Lattice parameters a for a set of crystals of space group P-31m that contain oxygen

This table lists the lattice parameters a of 10 crystals of space group P-31m that contain oxygen, which I calculated with LDA in CP2K 2026.2. The mean atomic mass follows from the chemical formula alone, so it is not a computed result.

```
crystal  a (Å)  mean atomic mass (u)
NiP2O6   4.454                  24.1
Si6O     4.994                  26.4
CaAs2O6  4.837                  31.8
NiAs2O6  4.765                  33.8
CdAs2O6  4.850                  39.8
NiSb2O6  5.192                  44.2
HgAs2O6  4.876                  49.6
PbAs2O6  4.889                  50.3
PbSb2O6  5.346                  60.7
Sn6O     5.966                 104.0
```

The lattice parameter a is largest for Sn6O, at 5.966 Å, and smallest for NiP2O6, at 4.454 Å. As a rule, the mean atomic mass is higher where the lattice parameter a is larger, though not in every case. Compare Si6O with CdAs2O6. With 4.994 Å against 4.850 Å, Si6O has a larger lattice parameter a, yet its mean atomic mass of 26.4 u is lower than the 39.8 u of CdAs2O6. NiSb2O6 and PbAs2O6 also go against the tendency. NiSb2O6 has the larger lattice parameter a (5.192 Å against 4.889 Å), yet its mean atomic mass of 44.2 u is lower than that of PbAs2O6, which is 50.3 u.